### Calculated mean nearest-neighbour distance and work function for films that contain aluminium

The table below gives the mean nearest-neighbour distance and work function of 12 films that contain aluminium, as calculated with LDA in VASP.

```
crystal,crystal structure,film,mean nearest-neighbour distance (Å),work function (eV)
Al4CuRu(11-20),R-3m,4.0 Å,2.410,4.5
NbAlRu2(110),Heusler,4.3 Å,2.505,4.9
Al4NiCu2Ag(110),–,"8 Å, Ni at the surface",2.388,3.9
Mg5Al6Cd4(11-20),–,"7 Å, Cd at the surface",2.868,3.9
Ti2Al3Ga(001),–,"12 Å, Ga at the surface",2.688,4.4
Al2W(100),Cmmm,7.3 Å,2.631,4.7
Al2GaAsN2(100),I-4m2,8.4 Å,1.968,3.9
Ti2AlSi3(010),–,"8 Å, Al at the surface",2.487,4.5
AlNi(110),CsCl type,6.0 Å,2.412,5.0
TiAl2(001),–,"12 Å, Al at the surface",2.685,4.5
Al5Cu2(010),P-1,11.3 Å,2.544,4.4
Al2CoCu(110),P4/mmm,6.0 Å,2.425,4.9
```

No clear tendency is found when the work function is compared with the mean nearest-neighbour distance in this set. Although their mean nearest-neighbour distances are nearly the same, 2.388 Å for Al4NiCu2Ag(110) and 2.412 Å for AlNi(110), the two differ clearly in work function: 3.9 eV for Al4NiCu2Ag(110), 5.0 eV for AlNi(110). The mean nearest-neighbour distance is largest for Mg5Al6Cd4(11-20) (2.868 Å) and smallest for Al2GaAsN2(100) (1.968 Å).